Crystals of space group P4/mmm that contain oxygen compared by density, shear modulus, minimum optical phonon frequency and longitudinal speed of sound

In this section we look at 12 crystals of space group P4/mmm that contain oxygen, whose density, shear modulus, minimum optical phonon frequency and longitudinal speed of sound were calculated with PBEsol in VASP and are given in the table below.

```
crystal,density (g/cm³),shear modulus (GPa),min. optical phonon at Γ (cm⁻¹),longitudinal speed of sound (km/s)
NaCdO2,5.738,42.64,140.1,5.26
BaHf2PbO6,9.392,98.61,-76.5,5.73
TaPbNO2,10.890,113.22,-241.6,5.80
Sr2HfPbO6,7.588,80.62,-91.9,5.82
Ba2NbFeO6,6.546,89.96,100.5,6.32
BaNaTa2O6,7.925,109.81,63.9,6.62
CaTaNO2,6.965,121.81,-288.4,7.34
SrCaNb2O6,5.315,77.70,-80.2,7.45
K2TaSbO6,6.271,125.13,79.9,7.47
CsNaNb2O6,5.586,108.45,-256.3,7.69
CsLiNb2O6,5.419,101.82,-258.6,7.71
NaLaSi2O6,5.478,138.62,156.1,8.67
```

Within this set of crystals, the longitudinal speed of sound and the minimum optical phonon frequency vary without any clear connection between them. The minimum optical phonon frequency is highest for NaLaSi2O6, where it reaches 156.1 cm⁻¹, and lowest for CaTaNO2, where it comes to -288.4 cm⁻¹. The crystals CaTaNO2 and K2TaSbO6 have nearly the same longitudinal speed of sound, 7.34 km/s and 7.47 km/s, yet their minimum optical phonon frequency differs clearly, at -288.4 cm⁻¹ for CaTaNO2 and 79.9 cm⁻¹ for K2TaSbO6.

A negative phonon frequency in this table is the conventional way of writing an imaginary one, so its presence indicates that the structure, as given, is not stable.